### The density, mean nearest-neighbour distance and minimum optical phonon frequency of crystals that contain cobalt compared

Here we look at 20 crystals that contain cobalt. Their density, mean nearest-neighbour distance and minimum optical phonon frequency, given in the table, come from calculations with PET-OMat-S carried out in UPET 0.3.1.

```
crystal              density (g/cm³)  mean nearest-neighbour distance (Å)  min. optical phonon at Γ (cm⁻¹)
MnFeCo2 (Pmmm)                 8.995                               2.4560                            166.2
CoCuBC (Amm2)                  7.252                               1.8461                            164.3
CoNi4Si10 (I4/m)               4.841                               2.3288                            161.8
CrGaFeCo (F-43m)               7.926                               2.5246                            158.2
TiNbAl2Co4 (R-3m)              6.954                               2.5346                            150.0
Mn2CrCo (Pmm2)                 8.522                               2.4550                            140.5
Fe2CoAu (Pmmm)                11.519                               2.4827                            117.1
Ti2CoPt (P4/mmm)               9.947                               2.6564                            113.3
LaCoAgSi2 (I-4m2)              6.665                               2.6137                            113.1
Fe4CoNi (Pm)                   8.247                               2.4438                            106.0
Nb2InCoS2 (Pm)                 7.014                               2.3593                             88.6
CoCu (Pmm2)                    8.970                               2.4769                             82.2
CoNi8Pt3 (Pmmm)               12.717                               2.5692                             80.2
Mn3In2Co6Sb (P-3m1)            9.007                               2.5609                             78.9
Fe2Co3Au3 (Pmmm)              13.151                               2.6237                             68.2
ZnCo3F8 (P2/m)                 4.495                               2.0543                             53.7
YCoPb5 (P4/mmm)               10.468                               3.0157                             16.2
Al5Co3Cu4 (Cmm2)               5.928                               2.3665                            -43.5
K2CoAgF6 (Fm-3m)               3.877                               2.1558                            -59.3
ZrCo6SiGe5 (P-6m2)             8.174                               2.4286                            -83.5
```

Broadly speaking, the crystals with a larger mean nearest-neighbour distance are also those with a higher density, though the link is a tendency rather than a rule. LaCoAgSi2 and MnFeCo2 go against this tendency. LaCoAgSi2 has the larger mean nearest-neighbour distance (2.6137 Å against 2.4560 Å), yet its density is lower: 6.665 g/cm³ against 8.995 g/cm³. Of all the crystals in the table, Fe2Co3Au3 has the highest density, 13.151 g/cm³, and K2CoAgF6 the lowest, 3.877 g/cm³. The table reports phonon frequencies, and the negative ones deserve a word of explanation. By convention they mark imaginary frequencies, which show that the structure would not remain stable in this form.